Change in volume per atom, maximum atomic spin moment, distance to the site's neighbours and maximum gap near the Fermi level of point defects in crystals that contain zirconium

Each of the 9 point defects in crystals that contain zirconium in the table was calculated with PBE using VASP 6.6.1, and the columns give their change in volume per atom, maximum atomic spin moment, distance to the site's neighbours and maximum gap near the Fermi level.

| crystal | crystal structure | defect | change in volume (%) | max. spin moment of an atom (μB) | mean distance to neighbours (Å) | max. gap near the Fermi level (eV) |
|---|---|---|---|---|---|---|
| Zr2TiSiO8 | I-4m2 | Bi-doped, cell of 48 atoms | 1.48 | 0.27 | 2.110 | 2.54 |
| ZrSiO4 | I4_1/a | Lu-doped, cell of 24 atoms | 2.21 | 0.07 | 2.306 | 4.05 |
| Zr3GeO8 | I-42m | 8.33% V | -0.84 | 0.93 | 1.867 | 1.91 |
| BaZrO3 | cubic perovskite | 25% Fe | -4.27 | 3.32 | 2.023 | 0.89 |
| SrZrO3 | cubic perovskite | 8.33% N | 0.93 | 0.39 | 2.101 | 2.76 |
| Zr3HfO8 | I-42m | 8.33% Bi | 1.56 | 0.17 | 2.211 | 3.00 |
| ZrTiPb2O6 | Pmm2 | 8.33% P | 8.70 | 0.27 | 2.758 | 0.94 |
| ZrHfTi2O8 | Imm2 | Nb-doped, cell of 36 atoms | 1.14 | 0.23 | 2.012 | 2.38 |
| ZrO2 | Ccce | 25% N, −3.6% biaxial strain in the (110) plane | 2.55 | 0.43 | 2.436 | 2.06 |

If the crystals are compared in pairs, the one with the larger maximum atomic spin moment mostly has the smaller maximum gap near the Fermi level. SrZrO3 with 8.33% N and Nb-doped ZrHfTi2O8 go against this trend. SrZrO3 with 8.33% N has the larger maximum atomic spin moment of the two (0.39 μB against 0.23 μB), yet its maximum gap near the Fermi level, 2.76 eV, is larger than that of Nb-doped ZrHfTi2O8, 2.38 eV.